Table of volume per atom, density and density of states near the Fermi level for crystals of two elements

Listed here are 12 crystals of two elements with their volume per atom, density and density of states near the Fermi level. These are calculated values, obtained with LDA in the unnamed code, not measurements.

```
crystal   structure  volume per atom (Å³)  density (g/cm³)  DOS within 0.2 eV of the Fermi level (states/eV per atom)
MnAl      CsCl type                  12.0             5.69                                                      1.057
Co2W      CdI2 type                  11.7            14.25                                                      1.321
Mn3Co4         R-3m                   9.8             9.73                                                      1.557
ThS       rock salt                  22.3             9.84                                                      0.648
TaC         WC type                  11.1            14.44                                                      0.779
TiRh      CsCl type                  14.1             8.88                                                      1.399
Al2Cu        I4/mcm                  14.0             4.63                                                      0.336
AlAu           Cmmm                  16.1            11.52                                                      0.209
AcN        wurtzite                  23.7             8.43                                                      0.076
GaAg3    Cu3Au type                  15.8            10.34                                                      0.300
CrPt3    Cu3Au type                  14.1            18.79                                                      1.135
TiAs      NiAs type                  16.6             6.13                                                      0.810
```

The volume per atom does not follow the density in any clear way across the crystals listed. Density is the mean atomic mass divided by the volume per atom. With the mass in u and the volume in Å³, multiplying by 1.6605 gives the density in g/cm³. The density hardly differs between Mn3Co4 and ThS, at 9.73 g/cm³ and 9.84 g/cm³. Their volumes per atom, 9.8 Å³ and 22.3 Å³, differ clearly. For the 3 crystals that contain aluminium, the mean density comes to 7.28 g/cm³. The remaining crystals give a mean of 11.20 g/cm³. Among these crystals the density is highest for CrPt3 and lowest for Al2Cu, with values of 18.79 g/cm³ and 4.63 g/cm³.